Calculated values of the outward shift of the neighbours, defect formation energy and maximum shift of a host atom are given below for 14 barium vacancies. They were obtained with MACE-MPA-0, using MACE 0.3.16.

```
crystal,crystal structure,defect,mean outward shift of neighbours (Å),defect formation energy (eV),max. shift of a host atom (Å)
Ba2CuO3,Immm,"Ba vacancy, cell of 29 atoms",0.18,5.29,0.228
BaCl2,Pnma,"Ba vacancy, cell of 23 atoms",-0.02,0.42,2.155
BaAl2B2O7,R32,"Ba vacancy, cell of 47 atoms",0.12,7.59,0.126
BaPd2As2,I4/mmm,"Ba vacancy, cell of 24 atoms",-0.02,3.42,0.118
BaZnSnSb2,Cmc2_1,"Ba vacancy, cell of 29 atoms",-0.04,2.69,0.236
Ba2YCu3O7,Pmmm,"Ba vacancy, cell of 25 atoms",0.03,7.07,0.232
Ba2CuHgO4,P4/mmm,"Ba vacancy, cell of 31 atoms",0.20,6.12,0.244
Ba2MgReO6,Fm-3m,"Ba vacancy, cell of 29 atoms",0.04,4.06,0.122
BaNb2PbO6,P4/mmm,"Ba vacancy, cell of 39 atoms",0.07,2.70,0.160
Ba3Sn2PbO9,P-3m1,"Ba vacancy (site 2 of 2), cell of 29 atoms",0.08,8.52,0.170
Ba3Zr2O7,I4/mmm,"Ba vacancy (9-fold site), cell of 23 atoms",0.07,7.63,0.134
Ba3Ti2TaO9,P-3m1,"Ba vacancy (site 1 of 2), cell of 29 atoms",0.03,3.62,0.249
Ba5Al5Pb,P-6m2,"Ba vacancy (14-fold site), cell of 32 atoms",-0.10,1.46,0.596
BaTiO3,R3m,"Ba vacancy, +1.2% biaxial strain in the (0001) plane, cell of 34 atoms",0.06,8.27,0.094
```

The outward shift of the neighbours tends to be larger where the defect formation energy is higher. An exception is provided by the Ba vacancy in BaTiO3 and the Ba vacancy in Ba2CuO3. The defect formation energy is higher for the Ba vacancy in BaTiO3, at 8.27 eV compared with 5.29 eV, yet the outward shift of the neighbours of the Ba vacancy in BaTiO3 is smaller, at 0.06 Å compared with 0.18 Å. All defects are taken to be neutral. Their energies are given for atoms exchanged with the pure elements.